Calculations with r2SCAN in the unnamed code supplied the ionisation energy and mean nearest-neighbour distance shown here for 10 sheets that contain selenium.

```
crystal      ionisation energy (eV)  mean nearest-neighbour distance (Å)
SiSe2                         6.207                                 2.28
PtSn2Se2S4                    6.569                                 2.49
MoSe2                         5.567                                 2.53
AlGaIn2Se4                    5.577                                 2.55
Hf2SeS3                       6.387                                 2.56
Zr3SeS5                       6.529                                 2.58
ZrTi2Se6                      5.560                                 2.58
TiTeSe                        5.461                                 2.64
La2Se2O                       4.860                                 2.65
BiSb3Te4Se2                   5.227                                 2.97
```

As a rule, though not always, the entries with a larger mean nearest-neighbour distance show a lower ionisation energy. For Zr3SeS5 (mean nearest-neighbour distance 2.58 Å, ionisation energy 6.529 eV) and MoSe2 (mean nearest-neighbour distance 2.53 Å, ionisation energy 5.567 eV), the tendency fails: the larger mean nearest-neighbour distance belongs to Zr3SeS5, yet its ionisation energy is higher. At 2.97 Å, the mean nearest-neighbour distance of BiSb3Te4Se2 is the largest listed. SiSe2 sits at the other end with 2.28 Å.